GPAW calculations with PBE+D3(BJ) provided the ionisation energy, band gap and electron affinity of the 18 films that contain selenium in the table. Structural relaxation preceded these calculations and was performed with PBE.

\begin{tabular}{lrrrrr}
\hline
crystal & crystal structure & film & ionisation energy (eV) & band gap (eV) & electron affinity (eV) \\
\hline
BiSb3Te3Se3(010) & Cm & 4.2 Å & 4.69 & 1.523 & 3.2 \\
Sb4Te3Se3(010) & C2/m & 4.2 Å & 4.86 & 1.497 & 3.4 \\
InCuSe2(100) & Pmn2\_1 & 8.3 Å & 4.92 & 0.413 & 4.5 \\
Hg3TeSe2(010) & Imm2 & 6.8 Å & 5.08 & 0.568 & 4.5 \\
Be3Se2O(11-20) & – & 11 Å, O at the surface & 5.17 & 3.167 & 2.0 \\
BiSbSe3(100) & Pnma & 5.8 Å & 5.20 & 0.956 & 4.2 \\
HgSe(110) & zinc blende & 11.1 Å & 5.33 & 0.360 & 5.0 \\
HgCdSe2(11-20) & P3m1 & 8.8 Å & 5.67 & 1.090 & 4.6 \\
In2SeS(100) & Pmn2\_1 & 8.2 Å & 5.70 & 1.307 & 4.4 \\
MgZn2SeS2(100) & I-4m2 & 6.0 Å & 5.80 & 2.204 & 3.6 \\
Cd3SeS2(11-20) & P3m1 & 8.5 Å & 5.91 & 1.530 & 4.4 \\
BeSe(11-20) & – & 11 Å, Se at the surface & 6.03 & 3.126 & 2.9 \\
Be3Se2S(11-20) & – & 11 Å, S at the surface & 6.03 & 3.127 & 2.9 \\
Si2SeO3(0001) & – & 7 Å, Se at the surface & 6.09 & 2.484 & 3.6 \\
MgZnSe2(11-20) & P3m1 & 8.3 Å & 6.09 & 2.366 & 3.7 \\
SnSe2(110) & I-42d & 22.3 Å & 6.12 & 1.067 & 5.1 \\
Mg2SeS(11-20) & P3m1 & 4.1 Å & 6.22 & 3.010 & 3.2 \\
Ge3SeO5(001) & – & 11 Å, Se at the surface & 6.32 & 1.247 & 5.1 \\
\hline
\end{tabular}

The table shows a tendency for the electron affinity and the band gap to vary in opposite directions. Contrary to this tendency, the band gap of Ge3SeO5(001) (1.247 eV) is larger than that of InCuSe2(100) (0.413 eV), even though the electron affinity of Ge3SeO5(001) (5.1 eV) is larger than that of InCuSe2(100) (4.5 eV). The band gap ranges from 0.360 eV for HgSe(110) to 3.167 eV for Be3Se2O(11-20). For the 3 crystals that contain beryllium, the band gap averages 3.140 eV. The remaining crystals average 1.441 eV.